### The minimum optical phonon frequency and density of crystals that contain silver

Calculations with MACE-MPA-0+D3(BJ), carried out in MACE, provide the minimum optical phonon frequency and density of the 7 crystals that contain silver listed in the table below. The mean atomic mass listed in the table is not a result of the calculations but follows directly from the chemical formula.

| crystal | structure | min. optical phonon at Γ (cm⁻¹) | density (g/cm³) | mean atomic mass (u) |
|---|---|---|---|---|
| Mg2AlAgSe4 | I-42m | 36.46 | 4.1 | 62.42 |
| YAgH4O4 | P2/m | -96.28 | 4.1 | 26.48 |
| InAgP2O6 | C2 | -56.95 | 4.6 | 38.06 |
| InAgS2 | I-42d | 32.65 | 4.9 | 71.70 |
| NbAgS3 | R3c | -40.33 | 5.0 | 59.39 |
| CdAgPO4 | Cmcm | 46.46 | 5.9 | 45.04 |
| AlAgO2 | P3m1 | -40.21 | 6.3 | 41.71 |

The minimum optical phonon frequency ranges from -96.28 cm⁻¹ for YAgH4O4 to 46.46 cm⁻¹ for CdAgPO4. In most cases, a higher minimum optical phonon frequency is accompanied by a higher mean atomic mass. Compared with InAgS2, CdAgPO4 has the higher minimum optical phonon frequency (46.46 cm⁻¹ against 32.65 cm⁻¹) and nevertheless the lower mean atomic mass (45.04 u against 71.70 u), contrary to the tendency. Separating the 4 crystals that contain oxygen from the remainder gives mean values of the minimum optical phonon frequency of -36.75 cm⁻¹ and 9.59 cm⁻¹, respectively. The table lists the computed phonon frequencies. A negative value corresponds to an imaginary frequency, and from this it follows that the structure is not stable in this arrangement.